The table below lists the density of states near the Fermi level and mean nearest-neighbour distance of 10 crystals of three elements, calculated with PBE in CP2K 2026.2.

| crystal | structure | DOS within 0.2 eV of the Fermi level (states/eV per atom) | mean nearest-neighbour distance (Å) |
|---|---|---|---|
| SiGe5Sn4 | Imm2 | 0.100 | 2.6128 |
| TaMoC2 | Imm2 | 0.595 | 2.1985 |
| Al5CoIr | Cm | 0.448 | 2.5402 |
| TiMoSi4 | Amm2 | 0.572 | 2.5005 |
| Pd3PtSi4 | Pm | 0.286 | 2.4527 |
| P2Te2O | P4/nmm | 0.301 | 2.4190 |
| SrAl2Si2 | P-3m1 | 0.109 | 2.6638 |
| Hf5CN4 | I4/m | 0.281 | 2.2477 |
| ZrTaSi4 | F222 | 0.228 | 2.6044 |
| Zr2NbO6 | I4/mmm | 0.540 | 2.1923 |

TaMoC2 has the highest density of states near the Fermi level in the table, at 0.595 states/eV per atom, and SiGe5Sn4 the lowest, at 0.100 states/eV per atom. As a rule, the density of states near the Fermi level goes down as the mean nearest-neighbour distance goes up, though not in every case.

Al5CoIr and Hf5CN4 go against this: Al5CoIr has a mean nearest-neighbour distance of 2.5402 Å and Hf5CN4 one of 2.2477 Å, but the density of states near the Fermi level is 0.448 states/eV per atom for Al5CoIr and 0.281 states/eV per atom for Hf5CN4, so that of Al5CoIr is higher. The 5 crystals that contain silicon have a mean density of states near the Fermi level of 0.259 states/eV per atom, the others one of 0.433 states/eV per atom.